## Computed band gap and ionisation energy for a set of films with (100) faces that contain antimony

For 15 films with (100) faces that contain antimony, the band gap and ionisation energy were calculated with HSE06, using VASP 6.6.1. The results are given in the table below. All calculations used structures that had been relaxed beforehand with r2SCAN.

```
crystal           crystal structure    film  band gap (eV)  ionisation energy (eV)
Al4GaSb5(100)                  Imm2   4.4 Å            2.0                    5.56
Al3Ga2Sb5(100)                 Imm2   4.4 Å            1.9                    5.48
Al2Ga3Sb5(100)                 Imm2   4.3 Å            1.8                    5.40
Al2InSb3(100)                 I-4m2   4.4 Å            1.9                    5.39
Al2Ga3Sb4As(100)               Imm2   4.3 Å            1.5                    5.38
Al2InSbAs2(100)                Imm2   6.3 Å            0.7                    5.36
Ga3In2Sb5(100)                 Imm2   4.4 Å            1.6                    5.26
In3SbAs2(100)                 I-4m2   4.4 Å            1.8                    5.22
Al4InSb4P(100)                  I-4   9.6 Å            0.9                    5.21
Ga2InSbAs2(100)                Imm2   6.3 Å            0.8                    5.16
AlIn2Sb3(100)                 I-4m2   6.8 Å            0.7                    5.06
AlGa4Sb5(100)                  Imm2   8.7 Å            1.3                    5.00
GaIn2Sb3(100)                  Imm2   6.8 Å            0.7                    4.97
Ga2InSb3(100)                 I-4m2   6.6 Å            0.6                    4.92
KCdSb(100)                   P4/nmm  19.2 Å            0.9                    3.56
```

In most cases, a higher ionisation energy goes together with a larger band gap. One exception: Al2InSbAs2(100) has a higher ionisation energy than AlGa4Sb5(100) (5.36 eV against 5.00 eV), while the band gap of Al2InSbAs2(100) is smaller (0.7 eV against 1.3 eV). In the comparison of AlIn2Sb3(100) with KCdSb(100), the tendency is broken as well. The ionisation energy is 5.06 eV for AlIn2Sb3(100) and 3.56 eV for KCdSb(100), so AlIn2Sb3(100) has the higher ionisation energy. The band gap of AlIn2Sb3(100) is still smaller, with 0.7 eV against 0.9 eV. Two crystals with nearly equal ionisation energy are In3SbAs2(100) (5.22 eV) and Ga2InSbAs2(100) (5.16 eV). Their band gap still differs clearly: 1.8 eV for In3SbAs2(100), 0.8 eV for Ga2InSbAs2(100).